Table of formation energy, volume per atom and net spin moment per atom outside the frozen 4f shells for crystals that contain iron

PBE calculations in VASP give the formation energy, volume per atom and net spin moment per atom outside the frozen 4f shells shown below for 11 crystals that contain iron.

| crystal | structure | formation energy (eV/atom) | volume per atom (Å³) | net moment per atom, without frozen 4f (μB) |
|---|---|---|---|---|
| PrFe3Ge2 | P6/mmm | −0.28 | 15.99 | 0.000 |
| ErFeC4 | I4/mmm | 0.63 | 9.10 | 0.000 |
| Dy2Ga8Fe | P4/mmm | −0.45 | 18.28 | 0.000 |
| Sm2FeB4 | Ibam | 0.06 | 15.92 | 0.242 |
| DyFeSn2 | Cmcm | −0.26 | 22.12 | 0.274 |
| TmFePd3C | Pnma | −0.15 | 15.03 | 0.281 |
| Ho2TmAl8Fe3 | Immm | −0.38 | 17.57 | 0.364 |
| Sm2Fe2MoGe4 | P2_1/c | −0.38 | 17.79 | 0.442 |
| Sm2Mn2Fe15 | R-3m | 0.04 | 13.12 | 1.071 |
| NdFe4C | Pnma | −0.02 | 13.03 | 1.135 |
| Dy3Fe20As6 | Fm-3m | −0.04 | 14.08 | 1.368 |

Broadly, a crystal with a larger volume per atom has a lower formation energy. This does not hold for DyFeSn2 and Ho2TmAl8Fe3. Although DyFeSn2 has the larger volume per atom (22.12 Å³ against 17.57 Å³), its formation energy of −0.26 eV/atom is higher than the −0.38 eV/atom of Ho2TmAl8Fe3.

Compared with NdFe4C, Sm2FeB4 too has a larger volume per atom (15.92 Å³ to 13.03 Å³) and yet a higher formation energy (0.06 eV/atom to −0.02 eV/atom). The formation energy spans from −0.45 eV/atom for Dy2Ga8Fe to 0.63 eV/atom for ErFeC4.